# Properties of crystals that contain gadolinium: Fermi velocity and maximum atomic spin moment

Listed here are 6 crystals that contain gadolinium with their Fermi velocity and maximum atomic spin moment. The values were calculated with PBEsol, using FLEUR. Structural relaxation had been carried out earlier with LDA. Mean atomic masses are derived from the formulae, not from the calculations.

| crystal | structure | mean atomic mass (u) | mean Fermi velocity (×10⁵ m/s) | max. spin moment of an atom (μB) |
|---|---|---|---|---|
| GdSc | CsCl type | 101.1 | 3.30 | 7.038 |
| GdZn | CsCl type | 111.3 | 3.60 | 7.173 |
| GdAg | CsCl type | 132.6 | 4.22 | 7.022 |
| GdSb | rock salt | 139.5 | 5.93 | 6.955 |
| BaGd | CsCl type | 147.3 | 1.76 | 7.119 |
| GdAu | CsCl type | 177.1 | 5.09 | 6.971 |

Crystals with a larger maximum atomic spin moment tend to have a lower Fermi velocity, although the relation is not strict. One exception is GdZn: its maximum atomic spin moment of 7.173 μB is larger than the 7.038 μB of GdSc, but its Fermi velocity, 3.60 ×10⁵ m/s, is higher than that of GdSc, 3.30 ×10⁵ m/s.